## Elastic constant C11, elastic constant C44, Grüneisen parameter and bulk modulus in a set of crystals with the Heusler structure

The following table covers 10 crystals with the Heusler structure. Their elastic constant C11, elastic constant C44, Grüneisen parameter and bulk modulus are not measured values but results of PBEsol calculations that I carried out with Quantum ESPRESSO.

```
crystal  C11 (GPa)  C44 (GPa)  Grüneisen parameter at 300 K  bulk modulus (GPa)
ScAlCu2      166.7       76.1                         1.841              121.38
LiCu2Si      160.2      109.7                         1.945              123.43
LiGa2Pt      137.2       72.0                         1.995              119.68
ScAlAg2      124.8       59.8                         2.072              107.89
YAg2Sn        96.3       43.3                         2.310               89.30
ScAlAu2      151.5       39.0                         2.554              131.89
CuRh2Sn      255.9      112.8                         2.169              206.38
TiGaCu2      174.5       99.8                         1.996              151.69
HfZnAu2      168.4       48.8                         2.324              159.94
TaAlFe2      439.6      149.6                         1.551              239.96
```

Where one crystal has a higher elastic constant C44 than another, its Grüneisen parameter is in most cases smaller. CuRh2Sn does not fit this tendency: its elastic constant C44 is higher than that of ScAlCu2 (112.8 GPa against 76.1 GPa), yet its Grüneisen parameter is larger (2.169 against 1.841). The series ScAlCu2 1.841, ScAlAg2 2.072, ScAlAu2 2.554 differs in one element only, taken from successive rows of one group. Along it, the Grüneisen parameter rises each time. The Grüneisen parameter ranges from 1.551 for TaAlFe2 to 2.554 for ScAlAu2.